## Results for single layers: band gap and electron affinity

You'll find 10 single layers listed below together with their band gap and electron affinity, each calculated with WC using GPAW.

\begin{tabular}{lrr}
\hline
crystal & band gap (eV) & electron affinity (eV) \\
\hline
CsF & 4.460 & 0.69 \\
RbF & 4.863 & 0.75 \\
AlBN2 & 3.384 & 1.94 \\
Tl2S & 1.251 & 3.49 \\
Ga6TeSe3S2 & 2.196 & 3.63 \\
PdTe2 & 1.306 & 3.88 \\
PdSe2 & 1.423 & 4.01 \\
ZrPtSnSe6 & 0.692 & 4.98 \\
ZrSe3 & 0.164 & 5.04 \\
TiSnS4 & 0.000 & 6.39 \\
\hline
\end{tabular}

The electron affinity ranges from 0.69 eV for CsF up to 6.39 eV for TiSnS4. There is a general tendency for the band gap to be smaller where the electron affinity is larger. PdSe2 goes against this: its electron affinity is larger than that of Tl2S (4.01 eV against 3.49 eV), yet its band gap is larger (1.423 eV against 1.251 eV).